Films with (100) faces: calculated minimum direct gap, ionisation energy and electron affinity

This memo covers 11 films with (100) faces. Their minimum direct gap, ionisation energy and electron affinity come from SCAN calculations run in VASP 6.6.1 and are given in the table that follows. Keep in mind that the geometries come from an earlier relaxation with PBE.

| crystal | crystal structure | film | minimum direct gap (eV) | ionisation energy (eV) | electron affinity (eV) |
|---|---|---|---|---|---|
| Si5Ge2C(100) | I-4 | 13.2 Å | 0.580 | 5.0 | 4.498 |
| AlGa2Sb2As(100) | Imm2 | 8.6 Å | 0.592 | 4.9 | 4.261 |
| In3SbAsP(100) | – | 9 Å, As at the surface | 0.703 | 4.8 | 4.146 |
| GaIn4As5(100) | Imm2 | 8.6 Å | 1.023 | 5.1 | 4.087 |
| SnPbSe2(100) | P4/nmm | 8.7 Å | 1.060 | 4.6 | 3.632 |
| GaPSe4(100) | I-4 | 12.0 Å | 1.690 | 6.1 | 4.532 |
| AlB2N3(100) | I-4m2 | 8.2 Å | 1.867 | 5.7 | 3.805 |
| Si5Ge(100) | Imm2 | 3.9 Å, H-capped | 2.363 | 5.3 | 2.945 |
| CaMgH4(100) | P2_1/m | 17.3 Å | 3.320 | 6.2 | 3.219 |
| Al2O3(100) | C2/m | 17.4 Å | 5.168 | 7.2 | 2.260 |
| BaBrCl(100) | P4/nmm | 12.3 Å | 5.246 | 7.6 | 2.373 |

- In most rows, a larger electron affinity is paired with a smaller minimum direct gap. Treat this as a tendency, not a rule.
- When GaPSe4(100) and In3SbAsP(100) are compared, the tendency is reversed: GaPSe4(100) has the larger electron affinity, 4.532 eV against 4.146 eV, yet its minimum direct gap is larger, 1.690 eV against 0.703 eV.
- The electron affinity spans a range from 2.260 eV for Al2O3(100) up to 4.532 eV for GaPSe4(100).